Computed volume per atom, width of the top valence band and minimum direct gap across elemental crystals

The table below lists the volume per atom, width of the top valence band and minimum direct gap of 8 elemental crystals, calculated with PBEsol in the unnamed code.

| crystal | volume per atom (Å³) | top valence band width (eV) | minimum direct gap (eV) |
|---|---|---|---|
| C (R-3) | 5.5 | 3.24 | 4.71 |
| C (diamond) | 5.6 | 8.51 | 5.57 |
| C (Cmcm) | 6.1 | 3.69 | 3.51 |
| B (I4_132) | 12.4 | 2.55 | 2.64 |
| Si (diamond) | 20.1 | 3.90 | 2.52 |
| Si (Cmcm) | 21.6 | 1.97 | 0.49 |
| S (P3_221) | 24.0 | 0.51 | 1.95 |
| Se (P3_121) | 24.1 | 2.58 | 0.45 |

By and large, minimum direct gap decreases as volume per atom increases across these crystals. One exception: C (diamond) has the larger volume per atom (5.6 Å³ against 5.5 Å³ for C (R-3)), yet its minimum direct gap (5.57 eV) is larger than that of C (R-3) (4.71 eV). Minimum direct gap ranges from 0.45 eV for Se up to 5.57 eV for C (diamond). For the 3 entries that contain carbon, the mean minimum direct gap comes to 4.60 eV. For the rest it is 1.61 eV.